## Crystals that contain tin: net spin moment per atom and volume per atom

Using VASP with PBEsol, we calculated the net spin moment per atom and volume per atom of 8 crystals that contain tin. The table summarises these values. The mean atomic mass is simply worked out from the formula, so it is not a result of the calculations.

```
crystal                mean atomic mass (u)  net moment per atom (μB)  volume per atom (Å³)
MnGa2SnO6 (P-6m2)                      40.9                     0.367                 11.42
BaFe2SnO6 (R3)                         46.4                     0.000                 12.13
Co2NiSn (F-43m)                        73.8                     0.652                 12.55
TaFeSnPbO6 (F-43m)                     65.9                     0.493                 12.59
MnNiSn (P6_3/mmc)                      77.4                     1.097                 14.37
HoIr2Sn2 (I4/mmm)                     157.4                     0.698                 20.90
LaCeCu2Sn2 (P-6m2)                    107.3                     0.120                 23.09
LiTbSn (half-Heusler)                  94.9                     1.985                 23.26
```

Crystals with a larger volume per atom mostly have a higher mean atomic mass as well, although this is a tendency rather than a strict rule. Compare LiTbSn with HoIr2Sn2. Although the volume per atom of LiTbSn (23.26 Å³) is larger than that of HoIr2Sn2 (20.90 Å³), the mean atomic mass of LiTbSn (94.9 u) is lower than that of HoIr2Sn2 (157.4 u).

If we separate out the 3 crystals that contain oxygen, their volume per atom averages 12.05 Å³. For the rest, the average is 18.83 Å³. LiTbSn has the largest volume per atom of the table, 23.26 Å³. At the other end is MnGa2SnO6, with 11.42 Å³.